Ionisation energy, band gap and electron affinity of films with (010) faces

Here are 7 films with (010) faces, each with its ionisation energy, band gap and electron affinity. The numbers come from calculations with WC, run in Quantum ESPRESSO. A separate method, PBEsol, was used to relax the structures first.

| crystal | crystal structure | film | ionisation energy (eV) | band gap (eV) | electron affinity (eV) |
|---|---|---|---|---|---|
| Au2S3(010) | Fdd2 | 10.6 Å | 5.2 | 0.31 | 4.9 |
| Al2B3P5(010) | Cm | 6.8 Å | 5.5 | 0.69 | 4.8 |
| Pb2TeSe(010) | – | 8 Å, Se at the surface | 4.8 | 0.49 | 4.4 |
| Pb2TeS(010) | – | 8 Å, S at the surface | 4.8 | 0.53 | 4.3 |
| PbTe(010) | – | 8 Å, Te at the surface | 4.7 | 0.55 | 4.2 |
| SnS(010) | Pnma | 8.0 Å | 5.1 | 1.07 | 4.1 |
| TiO2(010) | P2_1/c | 9.7 Å | 4.1 | 2.00 | 2.1 |

Of all the crystals here, Al2B3P5(010) has the highest ionisation energy, at 5.5 eV. TiO2(010) has the lowest, at 4.1 eV. As a rule, the electron affinity is larger where the ionisation energy is higher. SnS(010) and Pb2TeSe(010) break the pattern. The ionisation energy of SnS(010), 5.1 eV, is higher than the 4.8 eV of Pb2TeSe(010). Even so, its electron affinity is smaller: 4.1 eV against 4.4 eV.